**Crystals of space group R-3m that contain zinc, computed volume per atom, formation energy and density**

Calculations with SevenNet-0 in SevenNet gave volume per atom, formation energy and density for 14 crystals of space group R-3m that contain zinc. The results are listed below. No calculation is needed for the mean atomic mass. The formula gives it.

\begin{tabular}{lrrrr}
\hline
crystal & volume per atom (Å³) & formation energy (eV/atom) & density (g/cm³) & mean atomic mass (u) \\
\hline
ZnGeTe2 & 25.61 & -0.1531 & 6.4 & 98.30 \\
Li3Zn2 & 15.23 & -0.1696 & 3.3 & 30.32 \\
ZnCdTe2 & 26.44 & -0.2590 & 6.8 & 108.25 \\
Zn2SeS & 18.01 & -0.4522 & 5.6 & 60.45 \\
Ba4ZnCdSn2 & 37.99 & -0.5232 & 5.3 & 120.57 \\
Mg6ZnSe7 & 20.74 & -1.0999 & 4.4 & 54.57 \\
ZnCdO2 & 11.90 & -1.1594 & 7.3 & 52.45 \\
Mg6ZnS7 & 17.65 & -1.2853 & 2.9 & 31.12 \\
Mg2ZnCdO4 & 10.78 & -1.9282 & 5.6 & 36.30 \\
MgZnO2 & 9.93 & -2.0365 & 5.1 & 30.42 \\
Zn2Al3GaO8 & 10.02 & -2.4419 & 4.8 & 29.24 \\
Mg4ZnO5 & 9.75 & -2.4524 & 4.1 & 24.26 \\
Mg6ZnO7 & 9.72 & -2.5307 & 3.9 & 23.09 \\
BaZnF4 & 15.69 & -2.8909 & 4.9 & 46.45 \\
\hline
\end{tabular}

Sorted by volume per atom, the crystals show a mostly rising mean atomic mass. A crystal with a larger volume per atom usually has a higher mean atomic mass. Mg6ZnS7 and ZnCdO2 break the trend. The volume per atom is larger for Mg6ZnS7 (17.65 Å³) than for ZnCdO2 (11.90 Å³). The mean atomic mass is lower for Mg6ZnS7 (31.12 u) than for ZnCdO2 (52.45 u). Ba4ZnCdSn2 has the largest volume per atom in the table, 37.99 Å³. The smallest volume per atom belongs to Mg6ZnO7, with 9.72 Å³.

Some of these crystals exist only on paper. Calculations of this kind cannot tell which ones can be made.